## Computed volume per atom and density of states near the Fermi level of crystals that contain zirconium

This table collects volume per atom and density of states near the Fermi level for 16 crystals that contain zirconium, each calculated with HISS in the unnamed plane-wave code.

| crystal | volume per atom (Å³) | DOS within 0.2 eV of the Fermi level (states/eV per atom) |
|---|---|---|
| MgZr3 (I4/mmm) | 22.72 | 0.6 |
| Zr3Sn (I4/mmm) | 22.52 | 0.6 |
| Zr5Se4 (I4/m) | 21.85 | 0.5 |
| Zr3Ag (I4/mmm) | 21.60 | 1.0 |
| ZrHf2N (Cmmm) | 17.66 | 0.3 |
| ZrTiSi (P-62m) | 17.30 | 0.4 |
| ZrTaSi (Fmmm) | 17.23 | 0.4 |
| ZrPt8 (I4/mmm) | 15.44 | 0.7 |
| ZrTiSi3Ge (C2) | 15.43 | 0.3 |
| ZrAlNi2 (Heusler) | 13.95 | 0.6 |
| ZrTa2SiC4 (P3m1) | 13.45 | 0.4 |
| Zr5C2N3 (P-6m2) | 12.58 | 0.3 |
| Zr3C2N (I4/mmm) | 12.51 | 0.2 |
| ZrN (rock salt) | 11.81 | 0.3 |
| ZrNb2CN2 (I4/mmm) | 11.14 | 0.3 |
| ZrTi2C3 (Immm) | 10.93 | 0.1 |

As a rule, the entries with a larger volume per atom are also those with a higher density of states near the Fermi level. ZrHf2N and ZrAlNi2 go against this: ZrHf2N has the larger volume per atom of the two (17.66 Å³ against 13.95 Å³), yet its density of states near the Fermi level is lower, 0.3 states/eV per atom against 0.6 states/eV per atom. The 5 crystals that contain carbon have a mean volume per atom of 12.12 Å³, the others one of 17.96 Å³. Zr5Se4 and Zr3Ag have nearly the same volume per atom, 21.85 Å³ and 21.60 Å³, but clearly different densities of states near the Fermi level, 0.5 states/eV per atom and 1.0 states/eV per atom. Of all entries, MgZr3 has the largest volume per atom (22.72 Å³) and ZrTi2C3 the smallest (10.93 Å³).